For 6 crystals that contain yttrium we calculated density of states near the Fermi level, volume per atom and Young's modulus with vdW-DF-cx, using SIESTA 5.4.2, and collected the results in the table. The column for mean atomic mass is taken from the formula, not from the calculations.

<table>
<tr><th>crystal</th><th>DOS within 0.2 eV of the Fermi level (states/eV per atom)</th><th>volume per atom (Å³)</th><th>mean atomic mass (u)</th><th>Young's modulus (GPa)</th></tr>
<tr><td>YI (P-3m1)</td><td>1.4</td><td>34.2</td><td>107.9</td><td>37.12</td></tr>
<tr><td>YPt3 (Cu3Au type)</td><td>0.7</td><td>16.9</td><td>168.5</td><td>223.23</td></tr>
<tr><td>YPb3 (Cu3Au type)</td><td>0.6</td><td>28.3</td><td>177.6</td><td>33.60</td></tr>
<tr><td>LiYAgP2 (Pmmm)</td><td>0.5</td><td>17.2</td><td>53.1</td><td>81.56</td></tr>
<tr><td>YAl3 (Cu3Au type)</td><td>0.3</td><td>19.1</td><td>42.5</td><td>151.33</td></tr>
<tr><td>YPbPS (P4/mmm)</td><td>0.1</td><td>24.1</td><td>89.8</td><td>109.61</td></tr>
</table>

Crystals with a higher Young's modulus mostly have a smaller volume per atom. Compare YI with YPb3. With 37.12 GPa, YI has a higher Young's modulus than YPb3 (33.60 GPa), and still its volume per atom of 34.2 Å³ is larger than that of YPb3, which is 28.3 Å³.